Computed change in volume per atom and distance to the site's neighbours for a set of point defects in crystals that contain molybdenum

Each row of the table corresponds to one of 8 point defects in crystals that contain molybdenum and gives its change in volume per atom and distance to the site's neighbours. The values were calculated with EAM using LAMMPS.

\begin{tabular}{lrrrr}
\hline
crystal & crystal structure & defect & change in volume (\%) & mean distance to neighbours (Å) \\
\hline
ZrMo2 & cubic Laves & Ni-doped, cell of 24 atoms & -1.05 & 2.601 \\
NiMo & P4/mmm & 6.25\% W, +1.6\% biaxial strain in the (001) plane & -0.18 & 2.660 \\
Mo & bcc & 12.5\% W & 0.38 & 2.732 \\
WMo2 & CdI2 type & Zr-doped, cell of 27 atoms & 0.85 & 2.775 \\
TiMo2 & Fmmm & 12.5\% Zr & 0.74 & 2.823 \\
TaMo & CsCl type & Zr-doped, cell of 32 atoms & 0.58 & 2.828 \\
WMo & CsCl type & 25\% Pb & 9.85 & 2.831 \\
W7Mo & Pm-3 & 25\% Pb & 2.06 & 2.949 \\
\hline
\end{tabular}

Among the crystals listed, the largest change in volume per atom belongs to WMo with 25% Pb (9.85 %) and the smallest change in volume per atom to Ni-doped ZrMo2 (-1.05 %). Looking at the change in volume per atom and the distance to the site's neighbours side by side, the two tend to increase together: a larger change in volume per atom mostly comes with a larger distance to the site's neighbours. Set against Zr-doped TaMo, Zr-doped WMo2 breaks the pattern: with 0.85 % its change in volume per atom is larger than the 0.58 % of Zr-doped TaMo, but with 2.775 Å its distance to the site's neighbours is smaller than the 2.828 Å of Zr-doped TaMo. Averaged over the 3 crystals that contain tungsten, the change in volume per atom is 4.25 %. For the remaining crystals the mean is 0.09 %.